Crystals of four elements: calculated minimum direct gaps

For 12 crystals of four elements, we calculated the minimum direct gaps with PBEsol, using GPAW 26.7.0 with local orbitals, and collect the results in the following table. We did not relax the structures again. They had already been relaxed with r2SCAN. The column with the mean atomic mass contains no calculated values. These follow from the formula of each crystal.

| crystal | structure | minimum direct gap (eV) | mean atomic mass (u) |
|---|---|---|---|
| GeSn2Te2Se | P3m1 | 0.424 | 107 |
| ScAg2SbS4 | P2/m | 0.922 | 64 |
| Mg2Zn2Se3S | Pm | 1.696 | 56 |
| Mg2Cd2Te3Se | Cm | 1.115 | 92 |
| YScTa2O8 | P2 | 4.006 | 52 |
| KAs4IO6 | P6/mmm | 2.853 | 47 |
| Ga2InAsP2 | I-4m2 | 0.717 | 65 |
| MgZn2TeSe2 | P3m1 | 0.390 | 73 |
| ScInAg2S4 | P2/m | 1.256 | 63 |
| GeAs2Te2S2 | Cm | 0.349 | 77 |
| MgSc4ZnSe8 | F-43m | 0.391 | 64 |
| ZnCu2SiS4 | I-4 | 1.520 | 44 |

Looking down the table, one sees that the minimum direct gap mostly runs opposite to the mean atomic mass: crystals with a higher mean atomic mass usually have a smaller minimum direct gap. The trend does not hold for Mg2Cd2Te3Se and MgSc4ZnSe8. Although Mg2Cd2Te3Se has the higher mean atomic mass of the two (92 u against 64 u), its minimum direct gap is larger than that of MgSc4ZnSe8 (1.115 eV against 0.391 eV).